Point defects in crystals that contain silicon: change in volume per atom and distance to the site's neighbours

This exercise uses 9 point defects in crystals that contain silicon. Their change in volume per atom and distance to the site's neighbours come from calculations with PET-OMat-S in UPET 0.3.1.

```
crystal     crystal structure                      defect  change in volume (%)  mean distance to neighbours (Å)
Fe3Si                   Fm-3m  As-doped, cell of 32 atoms                  1.00                            2.433
Mn3Si                   Fm-3m                    4.17% Co                 −0.01                            2.437
SiGe                    P-3m1  Al-doped, cell of 32 atoms                  1.04                            2.448
Si3Ge4Sn                 P3m1  Sb-doped, cell of 32 atoms                  0.36                            2.652
SiGe7                    C2/m                    3.57% Sb                  1.85                            2.672
Pt3IrSi4                   Pm                    16.7% Ag                  1.32                            2.708
SiGe6Sn5                 P3m1                      20% Sb                  1.76                            2.793
NbSi2                  P6_422  Ni-doped, cell of 27 atoms                 −0.01                            2.833
Cu2HgSiTe4              I-42m  In-doped, cell of 32 atoms                  0.64                            2.920
```

The change in volume per atom and the distance to the site's neighbours show no clear relation in this table. 4 crystals in the table contain germanium. Their mean change in volume per atom is 1.25 %. The other crystals have a mean change in volume per atom of 0.59 %.